Change in volume per atom and density of states near the Fermi level of titanium-doped crystals

This table gathers calculated change in volume per atom and density of states near the Fermi level for 8 titanium-doped crystals. The calculations were done in the unnamed plane-wave code with LDA.

```
crystal     crystal structure                      defect  change in volume (%)  DOS within 0.4 eV of the Fermi level (states/eV per atom)
Cr2CuSe4               spinel  Ti-doped, cell of 28 atoms                 0.679                                                       0.38
Cr5Te8                   C2/m  Ti-doped, cell of 26 atoms                 0.593                                                       0.54
Al5Ag                    P2/m  Ti-doped, cell of 36 atoms                -0.286                                                       0.40
TaC                   WC type  Ti-doped, cell of 36 atoms                -0.349                                                       0.72
MoN                    P6_3mc  Ti-doped, cell of 32 atoms                -0.450                                                       0.42
Hf3TaNb2N6               P3m1  Ti-doped, cell of 48 atoms                -0.736                                                       0.30
ZrHfC                  Pmn2_1  Ti-doped, cell of 24 atoms                -1.157                                                       0.67
HfB2                   P6/mmm  Ti-doped, cell of 24 atoms                -1.566                                                       0.11
```

The change in volume per atom does not follow the density of states near the Fermi level in any obvious direction for this set. The 3 crystals that contain hafnium have a mean change in volume per atom of -1.153 %, the others one of 0.037 %.